# Crystals that contain tin: minimum direct gap and effective electron mass

Listed here are 9 crystals that contain tin with their minimum direct gap and effective electron mass, calculated with PBE in CP2K 2026.2. Structural relaxation had been done with LDA before these calculations. Unlike the other columns, the mean atomic mass comes from the formula, not from the calculations.

```
crystal,structure,minimum direct gap (eV),mean atomic mass (u),electron mass (mₑ)
Si4SnC5,R3m,2.773,29.11,0.39
SnSiO4,I4_1md,2.511,35.13,0.28
ZrTiSn2O6,P4mm,1.625,47.25,0.91
BaSrTiSnO6,Pmm2,3.277,48.75,0.56
BaSrZrSnO6,Pmmm,3.896,53.09,0.39
Cs2SnF6,P-3m1,5.797,55.39,0.66
TaSn2BiO6,I4/m,1.733,72.33,0.35
K2Sn2Se5,C2/c,1.085,78.94,0.45
Hf2AgIrSn2,R3m,1.262,149.08,0.43
```

At 0.91 mₑ, the effective electron mass of ZrTiSn2O6 is the largest in the set. The effective electron mass of SnSiO4 is the smallest, at 0.28 mₑ. The effective electron mass and the mean atomic mass show no clear relation in this table.